## Summary of density of states near the Fermi level and Fermi velocity in crystals of two elements

For 20 crystals of two elements, we calculated the density of states near the Fermi level and Fermi velocity with MS2, using GPAW, and collect the results here.

\begin{tabular}{lrrr}
\hline
crystal & structure & DOS within 0.2 eV of the Fermi level (states/eV per atom) & mean Fermi velocity (×10⁵ m/s) \\
\hline
ZnAg & CsCl type & 0.23 & 15.09 \\
InBi & P4/nmm & 0.25 & 6.84 \\
AlCu3 & Fm-3m & 0.26 & 11.88 \\
In2Cu & antifluorite & 0.32 & 12.78 \\
Al2Ru & P4/mmm & 0.35 & 8.41 \\
Al2Pt & antifluorite & 0.39 & 10.10 \\
GaNi3 & Cu3Au type & 0.39 & 3.28 \\
Li3Hg & Fm-3m & 0.40 & 8.17 \\
TiH2 & fluorite & 0.54 & 2.03 \\
TaS & WC type & 0.60 & 6.55 \\
ZrS & P4/nmm & 0.62 & 5.03 \\
Mo3Si & Fm-3m & 0.67 & 4.72 \\
Re2W & I4/mmm & 0.82 & 6.79 \\
WS & WC type & 0.86 & 5.97 \\
TaW & R-3m & 0.89 & 5.83 \\
NbGe & zinc blende & 0.97 & 3.35 \\
Os3Si & Fm-3m & 1.27 & 2.88 \\
CuRu2 & fluorite & 1.41 & 3.54 \\
AgRu & CsCl type & 1.42 & 3.77 \\
TiMo & CsCl type & 1.77 & 4.09 \\
\hline
\end{tabular}

Of all entries, TiMo has the highest density of states near the Fermi level, at 1.77 states/eV per atom, and ZnAg the lowest, at 0.23 states/eV per atom. Crystals with a higher Fermi velocity tend to have a lower density of states near the Fermi level.

Despite a Fermi velocity of 5.97 ×10⁵ m/s, higher than the 3.28 ×10⁵ m/s of GaNi3, WS has a density of states near the Fermi level of 0.86 states/eV per atom, which is higher than the 0.39 states/eV per atom of GaNi3. The 3 crystals that contain aluminium have a mean density of states near the Fermi level of 0.33 states/eV per atom, the others 0.79 states/eV per atom.